Calculations with revPBE, carried out in GPAW, give the band gaps of the 13 crystals of space group Cm listed below. Before these calculations, all structures were relaxed with PBE. The mean atomic mass in the table is not a result of the calculations but follows from the formula.

```json
[
  {"crystal": "Ca3Ti2SnO9", "mean atomic mass (u)": 31.9, "band gap (eV)": 2.9},
  {"crystal": "Sc3GaN4", "mean atomic mass (u)": 32.6, "band gap (eV)": 1.4},
  {"crystal": "K8Ag2Au2BiSb3", "mean atomic mass (u)": 93.5, "band gap (eV)": 1.1},
  {"crystal": "Sc2In3BN6", "mean atomic mass (u)": 44.1, "band gap (eV)": 0.9},
  {"crystal": "YAlIn2N4", "mean atomic mass (u)": 50.2, "band gap (eV)": 0.7},
  {"crystal": "Ge3TeSeS", "mean atomic mass (u)": 76.1, "band gap (eV)": 0.6},
  {"crystal": "Ge2Sn2Te3S", "mean atomic mass (u)": 99.7, "band gap (eV)": 0.5},
  {"crystal": "Ta5NbW6", "mean atomic mass (u)": 175.1, "band gap (eV)": 0.0},
  {"crystal": "Ga4Sb3As", "mean atomic mass (u)": 89.9, "band gap (eV)": 0.0},
  {"crystal": "AlGa3In2Sb6", "mean atomic mass (u)": 99.7, "band gap (eV)": 0.0},
  {"crystal": "TaNb5W6", "mean atomic mass (u)": 145.7, "band gap (eV)": 0.0},
  {"crystal": "Si3Ge4Sn3", "mean atomic mass (u)": 73.1, "band gap (eV)": 0.0},
  {"crystal": "In3BAs2P2", "mean atomic mass (u)": 70.9, "band gap (eV)": 0.0}
]
```

A tendency can be seen for the mean atomic mass to be lower in crystals whose band gap is larger. Against this trend, K8Ag2Au2BiSb3 has a larger band gap than In3BAs2P2 (1.1 eV and 0.0 eV), but a mean atomic mass that is higher, 93.5 u as opposed to 70.9 u.